The following table gives the density and volume per atom of 10 crystals of space group P4/mmm, as calculated with PET-OMat-S in UPET.

```
crystal	density (g/cm³)	volume per atom (Å³)
Mg14MnCuO16	3.8	9.8
Mg14FeCuO16	3.8	9.7
Ca2TiCrO6	4.0	11.4
MnNiO2	5.8	10.5
Al2SnPbO6	7.3	10.8
Fe5Co2Pd3	9.2	12.9
TiTaCu2	10.0	14.7
IrRuSi2	11.0	13.1
WMo2	13.1	15.9
PtW	20.2	15.6
```

Among the crystals in the table, 5 contain oxygen. Their mean density was 4.9 g/cm³, while that of the others was 12.7 g/cm³. In most cases, a higher density was accompanied by a larger volume per atom. An exception to this tendency was MnNiO2: its density was higher than that of Ca2TiCrO6 (5.8 g/cm³ against 4.0 g/cm³), yet its volume per atom was smaller (10.5 Å³ against 11.4 Å³). Each density was computed by dividing the mean atomic mass in u by the volume per atom in Å³ and multiplying the result by 1.6605, which gave g/cm³.